Change in volume per atom and distance to the site's neighbours across point defects in crystals that contain selenium

For 12 point defects in crystals that contain selenium, we calculated the change in volume per atom and distance to the site's neighbours with MACE-MPA-0 in MACE 0.3.16, and the results are gathered in the table below.

| crystal | crystal structure | defect | change in volume (%) | mean distance to neighbours (Å) |
|---|---|---|---|---|
| ZnNiSe2 | R-3m | Ga-doped, −1.6% biaxial strain in the (0001) plane, cell of 28 atoms | 0.3 | 2.727 |
| GaCuSe2 | I-42d | 25% Mg | 3.3 | 2.587 |
| KNaLi2Se2 | P4mm | 12.5% P, +1% biaxial strain in the (001) plane | -0.2 | 2.613 |
| Zn2CdSeS2 | P3m1 | Au-doped, cell of 24 atoms | 1.4 | 2.574 |
| SrGa2Te2Se2 | Cccm | Cl-doped, cell of 28 atoms | 0.0 | 2.987 |
| MgSe | zinc blende | Te-doped, cell of 54 atoms | 0.9 | 2.756 |
| Y2MgSe4 | spinel | 12.5% Hf | -1.8 | 2.715 |
| Cd2TeSe | P-4m2 | As-doped, cell of 32 atoms | 0.0 | 2.619 |
| BaPbSeS | R3m | Ca-doped, cell of 28 atoms | -1.6 | 2.990 |
| Mg4TeSe3 | P-43m | As-doped, cell of 32 atoms | 1.5 | 2.540 |
| Zn2SeS | P3m1 | Cu-doped, +3% biaxial strain in the (0001) plane, cell of 36 atoms | -0.1 | 2.430 |
| Na4Ag4Te2SeS | I4mm | Mn-doped, cell of 24 atoms | 1.2 | 3.025 |

If we compare the change in volume per atom with the distance to the site's neighbours, no consistent pattern appears for these crystals. Among these crystals, GaCuSe2 with 25% Mg has the largest change in volume per atom, at 3.3 %, and Y2MgSe4 with 12.5% Hf the smallest change in volume per atom, at -1.8 %.